We calculated density of states near the Fermi level and Fermi velocity for 17 crystals that contain copper. The runs used r2SCAN in VASP 6.6.1. Results are in the table. Mean atomic mass is included for reference. It is derived from the formula alone. These calculations do not show whether all of these crystals can be made. Some exist only on paper.

\begin{tabular}{lrrrr}
\hline
crystal & structure & mean atomic mass (u) & DOS within 0.2 eV of the Fermi level (states/eV per atom) & mean Fermi velocity (×10⁵ m/s) \\
\hline
CuF & zinc blende & 41 & 1.331 & 0.869 \\
CuO & wurtzite & 40 & 1.104 & 2.338 \\
NbNiCu2 & F-43m & 70 & 0.876 & 2.670 \\
CuIrMo2 & Pmm2 & 112 & 0.665 & 4.126 \\
CoCuRhIr & P3m1 & 104 & 0.630 & 4.987 \\
Cu3Ir & Cmmm & 96 & 0.532 & 5.402 \\
InCuSe2 & R-3m & 84 & 0.448 & 4.320 \\
AlCuRuW & Pmmm & 94 & 0.414 & 5.507 \\
Cu2SnSb & Cmmm & 92 & 0.376 & 10.676 \\
GaCuS2 & P4/mmm & 49 & 0.367 & 6.888 \\
ScCu2 & I4/mmm & 57 & 0.363 & 5.305 \\
AlCuAgPt & Pmmm & 98 & 0.339 & 7.813 \\
CuAgPdBi & F-43m & 122 & 0.276 & 8.143 \\
AlCu3 & Fm-3m & 54 & 0.257 & 12.206 \\
Al2CuIr & P4/mmm & 77 & 0.252 & 7.361 \\
AlCu & Pmmn & 45 & 0.221 & 8.819 \\
AlCuAg & I4mm & 66 & 0.213 & 11.488 \\
\hline
\end{tabular}

The density of states near the Fermi level ranges from 0.213 states/eV per atom for AlCuAg to 1.331 states/eV per atom for CuF. In most cases, a higher density of states near the Fermi level goes with a lower Fermi velocity. Compare Cu2SnSb and Al2CuIr. Density of states near the Fermi level: 0.376 states/eV per atom and 0.252 states/eV per atom. Fermi velocity: 10.676 ×10⁵ m/s and 7.361 ×10⁵ m/s. So Cu2SnSb has the higher density of states near the Fermi level but the higher Fermi velocity. The 6 crystals that contain aluminium have a mean density of states near the Fermi level of 0.283 states/eV per atom. The others average 0.633 states/eV per atom. With 0.257 states/eV per atom and 0.252 states/eV per atom, AlCu3 and Al2CuIr match in density of states near the Fermi level. In Fermi velocity they differ, at 12.206 ×10⁵ m/s and 7.361 ×10⁵ m/s.